Calculated quantities: Young's modulus, elastic constant C13, elastic constant C44 and elastic constant C11. Set: 11 crystals of three elements. Method: MACE-MPA-0. Program: MACE 0.3.16.

```
crystal    structure  Young's modulus (GPa)  C13 (GPa)  C44 (GPa)  C11 (GPa)
TaNb3N4        P-6m2                    464     226.63      169.7     612.47
HfTi5N6        P-6m2                    426     109.67      132.4     547.56
HfRhSi         P-62m                    225     157.28      114.1     293.01
Fe6Ge2B        P-62m                    178     128.06      101.9     224.56
Co3Cu3Sb2      P-4m2                    139     113.42       60.3     189.88
Al4CoPt         I422                    136      67.81       42.8     200.03
Zn2GeO4        I-42d                    104      98.65       57.1     141.95
Sr2CaSe3       P-3m1                     72      28.46       34.2      82.03
Zn4P2S        P4/mmm                     71      39.25       25.2     106.69
Al5Sb4As         I-4                     68      43.17       33.9      84.92
Mg4Ta2S9       P-3c1                     44      41.69       10.1      98.24
```

The highest Young's modulus in the table belongs to TaNb3N4 (464 GPa), the lowest to Mg4Ta2S9 (44 GPa). On the whole, Young's modulus follows elastic constant C44. Entries with a higher elastic constant C44 mostly show a higher Young's modulus. The tendency does not hold for Zn2GeO4 compared with Al4CoPt. Although the elastic constant C44 of Zn2GeO4 is higher (57.1 GPa against 42.8 GPa), its Young's modulus, 104 GPa, is lower than the 136 GPa of Al4CoPt.